Calculated Drude plasma energy and formation energy of crystals of space group I4/mcm

The table below lists the Drude plasma energy and formation energy of 8 crystals of space group I4/mcm. All values were calculated with PBEsol in VASP.

```
crystal	Drude plasma energy (eV)	formation energy (eV/atom)
CuAu2	7.66	0.0434
In2Cu	8.98	-0.0231
MgSb2	5.93	-0.0565
TaSb2	4.34	-0.1153
VSb2	3.22	-0.1334
Na2Au	5.89	-0.2193
Zr2Ga	4.00	-0.5087
Zr2Ir	3.56	-0.6754
```

The Drude plasma energy ranges from 3.22 eV for VSb2 to 8.98 eV for In2Cu. The formation energy mostly follows the Drude plasma energy, so that a higher Drude plasma energy tends to come with a higher formation energy. One exception is Zr2Ga compared with VSb2: its Drude plasma energy is higher, 4.00 eV against 3.22 eV, but its formation energy of -0.5087 eV/atom is lower than the -0.1334 eV/atom of VSb2.